Calculated volume per atom, effective electron mass and minimum direct gap of crystals of four elements

We used the unnamed code with PBE to calculate the volume per atom, effective electron mass and minimum direct gap of 8 crystals of four elements. The table shows the values.

| crystal | structure | volume per atom (Å³) | electron mass (mₑ) | minimum direct gap (eV) |
|---|---|---|---|---|
| Lu2TaPO8 | Cm | 11.61 | 1.31 | 3.37 |
| TiZn2SnO6 | C2/m | 12.57 | 0.40 | 2.20 |
| La2YSc3O9 | P4/mmm | 13.29 | 0.79 | 2.65 |
| ScPb2BiO6 | Fm-3m | 14.58 | 0.45 | 1.81 |
| AlBSbP | P3m1 | 19.78 | 0.27 | 1.09 |
| AlGaAg2S4 | I-4 | 21.89 | 0.18 | 1.39 |
| Al3GaIn2P6 | P3m1 | 22.63 | 0.15 | 1.13 |
| Mg3CdHgSe5 | Imm2 | 28.18 | 0.13 | 1.12 |

There is a tendency for the volume per atom to decrease as the effective electron mass increases. An exception is La2YSc3O9. Its effective electron mass is larger than that of TiZn2SnO6 (0.79 mₑ against 0.40 mₑ), but its volume per atom is larger: 13.29 Å³ against 12.57 Å³. For the 4 crystals that contain oxygen, the mean effective electron mass is 0.74 mₑ, against 0.18 mₑ for the rest. The effective electron mass ranges from 0.13 mₑ for Mg3CdHgSe5 to 1.31 mₑ for Lu2TaPO8. Measured volumes are usually slightly smaller than those from PBE, so the calculated densities are slightly too low.